## Surface energy and mean nearest-neighbour distance across a set of films that contain zirconium

We calculated the surface energy and mean nearest-neighbour distance of 11 films that contain zirconium with PBE, running the calculations in the unnamed code. The table gathers the results.

```
crystal          crystal structure    film  surface energy (J/m²)  mean nearest-neighbour distance (Å)
ZrO2(100)                 P4_2/nmc  16.3 Å                   1.09                               2.0592
Zr2NbMoC4(010)                C2/m   8.0 Å                   2.80                               2.1388
ZrOs(110)                CsCl type   7.0 Å                   2.40                               2.7865
ZrNb2(010)                    Fmmm   9.9 Å                   1.73                               2.8337
ZrTiSi2Ge2(110)               F222  11.0 Å                   1.74                               2.6105
ZrGeTe4(110)                Cmc2_1   3.9 Å                   0.31                               2.7010
Zr3Te2S(10-10)                 R32   9.2 Å                   1.03                               2.7112
ZrZnAgC2(100)                I-4m2   4.1 Å                   0.86                               2.0527
ZrPtSn(110)           half-Heusler  13.6 Å                   1.72                               2.7223
ZrHfN2(010)                   C2/m   6.5 Å                   2.66                               2.1549
Sr2ZrSnO6(100)              P4/mbm  11.6 Å                   1.01                               2.1341
```

Scanning the surface energy column, you will find the largest value for Zr2NbMoC4(010), at 2.80 J/m², and the smallest for ZrGeTe4(110), at 0.31 J/m². For mean nearest-neighbour distance and surface energy, this table shows no clear relation. Compare ZrGeTe4(110) and ZrPtSn(110). Their mean nearest-neighbour distance is almost identical (2.7010 Å and 2.7223 Å), while their surface energy differs clearly (0.31 J/m² and 1.72 J/m²).